# Computed shear modulus, minimum optical phonon frequency, elastic constant C33 and volume per atom for a set of crystals of space group P-6m2

The table lists the calculated shear modulus, minimum optical phonon frequency, elastic constant C33 and volume per atom of 8 crystals of space group P-6m2. All values were obtained with MACE-MPA-0 in MACE.

```
crystal,shear modulus (GPa),min. optical phonon at Γ (cm⁻¹),C33 (GPa),volume per atom (Å³)
HfW4C5,190.8,69,758,10.69
CoNiRu2,124.0,107,448,12.51
MnFe2Co,67.1,87,313,10.99
Cr3Co3Ge2,60.2,76,338,11.60
Al6CoNi,35.3,103,288,14.01
Ca3ZnO4,29.5,94,163,15.60
LaScIn2O6,16.9,-163,173,15.09
GaInBi2S6,8.5,-85,77,25.24
```

Crystals with a higher elastic constant C33 tend to have a smaller volume per atom. The tendency does not hold for CoNiRu2 compared with MnFe2Co. Although the elastic constant C33 of CoNiRu2 is higher, at 448 GPa against 313 GPa, its volume per atom of 12.51 Å³ is larger than the 10.99 Å³ of MnFe2Co. In the table, the volume per atom of GaInBi2S6 (25.24 Å³) is the largest, and that of HfW4C5 (10.69 Å³) the smallest. The mean volume per atom is 12.28 Å³ among the 4 crystals that contain cobalt and 16.66 Å³ among the others. In the table of phonon frequencies, a negative value stands for an imaginary mode. Such a mode shows that the structure is unstable as given.